Below are the mean nearest-neighbour distance, density and minimum direct gap of 14 crystals that contain scandium. All values were calculated at the WC level with GPAW.

| crystal | mean nearest-neighbour distance (Å) | density (g/cm³) | minimum direct gap (eV) |
|---|---|---|---|
| Sc2SeO2 (I4/mmm) | 2.27 | 4.63 | 2.024 |
| ScBN2 (P3m1) | 1.69 | 3.49 | 1.980 |
| ScInPN (P3m1) | 2.25 | 4.45 | 0.904 |
| ScAsO4 (Cmmm) | 1.88 | 4.79 | 0.766 |
| ScSbO4 (Cmmm) | 2.00 | 5.41 | 1.656 |
| ScInN2 (P3m1) | 2.11 | 5.30 | 1.438 |
| ScPO4 (Cmmm) | 1.77 | 4.05 | 1.215 |
| Sc2GaInN4 (P-42m) | 2.04 | 4.95 | 1.877 |
| Sc3C2I (P-3m1) | 2.41 | 4.79 | 0.540 |
| Sc5InN6 (P2/m) | 2.22 | 5.15 | 0.468 |
| Rb2KScF6 (Fm-3m) | 2.30 | 3.34 | 6.613 |
| YScO3 (P3m1) | 2.15 | 5.02 | 4.056 |
| LaScO3 (P-6m2) | 2.21 | 4.20 | 1.959 |
| ScGa2InO6 (R3) | 2.02 | 5.96 | 2.793 |

ScBN2 shows the smallest mean nearest-neighbour distance (1.69 Å), and Sc3C2I the largest (2.41 Å). I see no clear relation between the density and the mean nearest-neighbour distance in this table.